Here are 10 crystals of space group P4/mmm with their Fermi velocity and net spin moment per atom, calculated with PW91 using FLEUR MaX-R8.1. Relaxation of the structures was done earlier, with PBE.

| crystal | mean Fermi velocity (×10⁵ m/s) | net moment per atom (μB) |
|---|---|---|
| Eu2TeS | 1.3 | 3.494 |
| MnNi | 3.3 | 2.186 |
| FeCo3 | 3.1 | 1.876 |
| MnFeNi2 | 3.4 | 1.875 |
| FeNi2Mo | 3.4 | 0.854 |
| CrInCN | 3.8 | 0.615 |
| MnAl2Cu | 4.6 | 0.538 |
| NiPt | 3.2 | 0.535 |
| MnAl2Ag | 4.3 | 0.502 |
| Al2CoCu | 5.5 | 0.105 |

On the whole, the Fermi velocity falls as the net spin moment per atom rises in this table. Against this, MnFeNi2 has a larger net spin moment per atom than NiPt (1.875 μB against 0.535 μB), while its Fermi velocity is higher: 3.4 ×10⁵ m/s against 3.2 ×10⁵ m/s.